Band gaps in crystals of space group C222

I calculated the band gaps of 17 crystals of space group C222 with HSE06, using the unnamed plane-wave code, and the table lists the results. The structures used here had been relaxed beforehand with PBEsol, not with the method of the calculations themselves. The column of mean atomic mass needs no calculation, since the formula fixes it.

```
crystal     band gap (eV)  mean atomic mass (u)
Zr2HfTiO8           4.664                  44.7
HfTiTa2O8           0.000                  59.7
TiPb2O6             2.913                  62.0
ZrHfSi2O8           5.306                  37.8
TiC2O6              4.378                  18.7
Al2Ga4As5P          1.988                  61.5
Ti2SnO6             5.229                  34.5
ZrHfNb2O8           0.000                  48.6
Hf2TiGeO8           4.566                  50.5
SnC2O6              4.230                  26.5
TiSi2O6             6.024                  22.2
Mn2TeSe             2.364                  79.1
ZrHfTi2O8           3.780                  41.1
ZrHf2TiO8           4.624                  52.0
Zr2TiO6             5.884                  36.3
W2MoSi6             0.305                  70.2
Si2GeO6             6.530                  25.0
```

On the whole, the band gap is smaller where the mean atomic mass is higher. ZrHfSi2O8 has a higher mean atomic mass than TiC2O6 (37.8 u against 18.7 u), yet its band gap is larger: 5.306 eV against 4.378 eV. Some of these crystals exist only on paper, and calculations like these do not show whether all of them can be made.